For 6 crystals of space group Cmmm that contain oxygen, the formation energy, net spin moment per atom and volume per atom were computed with r2SCAN. The program used was VASP. The table summarises the results.

| crystal | formation energy (eV/atom) | net moment per atom (μB) | volume per atom (Å³) |
|---|---|---|---|
| V3WO8 | -2.6034 | 0.417 | 10.4 |
| Sr4TiRuO8 | -2.8958 | 0.143 | 13.8 |
| Ba4TiRuO8 | -2.8447 | 0.143 | 15.4 |
| NbRuO4 | -2.0707 | 0.198 | 11.2 |
| Ca4TiRuO8 | -2.8795 | 0.143 | 12.6 |
| La3Al2FeO9 | -3.3585 | 0.333 | 11.2 |

Of the crystals in the table, 3 contain titanium. Their mean net spin moment per atom is 0.143 μB, whereas the remaining crystals have a mean of 0.316 μB. The table suggests an inverse connection between net spin moment per atom and volume per atom. Crystals with a larger net spin moment per atom usually show a smaller volume per atom.